### Crystals of three elements, volume per atom and Poisson's ratio

The table below holds the volume per atom and Poisson's ratio for 8 crystals of three elements. All values are computed with PET-OMat-S+D3(BJ) in UPET.

```
crystal   structure  volume per atom (Å³)  Poisson's ratio
AlGaCl6          C2                  22.8           0.2669
Cs2SnBr6      Fm-3m                  36.2           0.2908
Ga2InSb3     P6_3mc                  30.9           0.2799
NbBiBr8        C2/m                  32.5           0.2858
ZrHfCl8          P2                  27.5           0.2730
Mo2TeSe3      P-6m2                  20.8           0.2430
Ba3SrS6        Imm2                  27.4           0.3058
GeSnO4         Cmmm                  11.0           0.2935
```

In this table Ba3SrS6 reaches the highest Poisson's ratio, 0.3058, while Mo2TeSe3 has the lowest Poisson's ratio, 0.2430. I could not find a clear link between the Poisson's ratio and the volume per atom in these data.